Results for crystals of space group P3m1: volume per atom and formation energy

Here we have 8 crystals of space group P3m1. Their volume per atom and formation energy were computed with PBE, using VASP. The mean atomic mass simply comes from the formula and is not an output of the calculations.

| crystal | mean atomic mass (u) | volume per atom (Å³) | formation energy (eV/atom) |
|---|---|---|---|
| CaZn2Cd3O6 | 50.34 | 15.63 | -1.41 |
| Al2Ga4SbN5 | 43.72 | 14.18 | -0.62 |
| Hf3TaFe8 | 96.93 | 13.88 | -0.29 |
| CuAuSn2 | 124.48 | 21.46 | -0.13 |
| In3Ag2Au9Pd | 162.62 | 20.86 | -0.04 |
| In3NiAg2Au9 | 159.44 | 20.38 | -0.02 |
| Si11C | 26.75 | 18.80 | 0.16 |
| Si5C7 | 18.71 | 10.13 | 0.43 |

For these crystals, the formation energy does not follow the mean atomic mass in any consistent way. Looking at the formation energy, Si5C7 sits at the top with 0.43 eV/atom, while CaZn2Cd3O6 is at the bottom with -1.41 eV/atom.

Not every crystal in this list is known to be makeable, and some exist only on paper. Calculations of this kind cannot settle that.